The table lists the elastic constant C33, elastic constant C11 and shear modulus of 9 crystals of space group I-4, calculated with PBEsol in the unnamed plane-wave code.

```
crystal     C33 (GPa)  C11 (GPa)  shear modulus (GPa)
ScBiO4           16.5         19                  4.8
Tl2CuAgTe4       55.6         54                 14.2
AlAgSiSe4        56.1         56                 20.8
Cd4HgSe5         63.4         68                 15.2
Mg2VGaP4         76.4         88                 15.1
Ga2CuAgSe4       84.0         87                 24.2
InCu2BSe4       108.4        105                 31.5
BeCdSi2As4      113.0        114                 42.7
Mg2SiSnN4       184.7        225                 76.2
```

As a tendency, the shear modulus is higher in those crystals whose elastic constant C33 is higher. The tendency does not hold for Mg2VGaP4 and AlAgSiSe4. Although Mg2VGaP4 has a higher elastic constant C33 (76.4 GPa, compared with 56.1 GPa), its shear modulus is lower: 15.1 GPa against 20.8 GPa. Among the crystals, 3 contain silicon. Their shear moduli average 46.6 GPa, those of the others 17.5 GPa.

These calculations leave open whether all the crystals can be made, and a number of them exist only on paper.